Results for point defects in crystals that contain nickel: change in volume per atom and distance to the site's neighbours

The change in volume per atom and distance to the site's neighbours shown here for 12 point defects in crystals that contain nickel come from SevenNet-0 calculations run in SevenNet.

| crystal | crystal structure | defect | change in volume (%) | mean distance to neighbours (Å) |
|---|---|---|---|---|
| Co4NiSi10 | C2/m | Ir-doped, cell of 30 atoms | 2.44 | 2.48 |
| MgNi | CsCl type | Ag-doped, cell of 32 atoms | 2.09 | 2.75 |
| FeNiPt2 | P4/mmm | Au-doped, cell of 32 atoms | 1.47 | 2.73 |
| NiRu | R-3m | Pd-doped, cell of 32 atoms | 1.30 | 2.68 |
| Fe2Co3Ni3 | P4mm | 8.33% Zn | 1.20 | 2.54 |
| Ni3S4 | Fd-3m | Cu-doped, cell of 28 atoms | 1.07 | 2.25 |
| FeCoNiPt | Pmmm | 12.5% Cu | 1.03 | 2.61 |
| Ta2NiO6 | P4_2/mnm | Fe-doped, cell of 36 atoms | 0.69 | 2.16 |
| YNi5 | P6/mmm | 3.33% Fe | 0.46 | 2.43 |
| NiPt4Si5 | P3m1 | 6.67% Al | 0.45 | 2.73 |
| Al3InNi4 | Im-3m | Sn-doped, cell of 32 atoms | 0.32 | 2.56 |
| Ni3Pt | Cu3Au type | 12.5% Ag | -0.04 | 2.59 |

The change in volume per atom doesn't follow the distance to the site's neighbours in any obvious pattern across this table. With a distance to the site's neighbours of 2.75 Å for Ag-doped MgNi and 2.73 Å for NiPt4Si5 with 6.67% Al, the two are almost level, yet their values of change in volume per atom differ clearly, at 2.09 % and 0.45 %.